Here we list maximum zone-centre phonon frequency without LO shift and minimum optical phonon frequency for 19 crystals of two elements. The calculations used r2SCAN+D3(BJ) and were run in the unnamed code. Mean atomic mass comes from the chemical formula, not from the calculations.

```
crystal  structure  mean atomic mass (u)  max. phonon at Γ, no LO shift (cm⁻¹)  min. optical phonon at Γ (cm⁻¹)
PS2           C2/m                    32                                   528                           −222.8
SnS2          R-3m                    61                                   362                             22.9
In2Te3      Cmc2_1                   122                                   191                             24.3
C11F7         C2/m                    15                                  2294                             24.7
AlS       P6_3/mmc                    30                                   506                             27.2
H5C7          P2_1                     7                                  3213                             28.6
GaSb      wurtzite                    96                                   228                             41.2
H8C13          P-1                     8                                  3188                             41.2
ZnS         P6_3mc                    49                                   347                             42.8
MgS         P6_3mc                    28                                   426                             46.7
Sn3N4       P6_3/m                    59                                   786                             62.6
SnS2         Fd-3m                    61                                   326                             63.1
Sc2Se3        C2/m                    65                                   306                             64.4
GeS2          Ibam                    46                                   457                             77.7
SrO2          Cmcm                    40                                   889                             85.0
InN       wurtzite                    64                                   581                             86.4
GeO2        rutile                    35                                   864                            164.3
TaO2     CdI2 type                    71                                   598                            326.8
NiO2     CdI2 type                    30                                   683                            532.7
```

In this table, the minimum optical phonon frequency says little about the maximum zone-centre phonon frequency without LO shift. The highest minimum optical phonon frequency belongs to NiO2 (532.7 cm⁻¹). The lowest minimum optical phonon frequency belongs to PS2 (−222.8 cm⁻¹). Mean minimum optical phonon frequency: 277.2 cm⁻¹ for the 4 crystals that contain oxygen, 28.7 cm⁻¹ for the others.

A negative phonon frequency in this table is an imaginary frequency. It shows that the structure, as given, is not stable.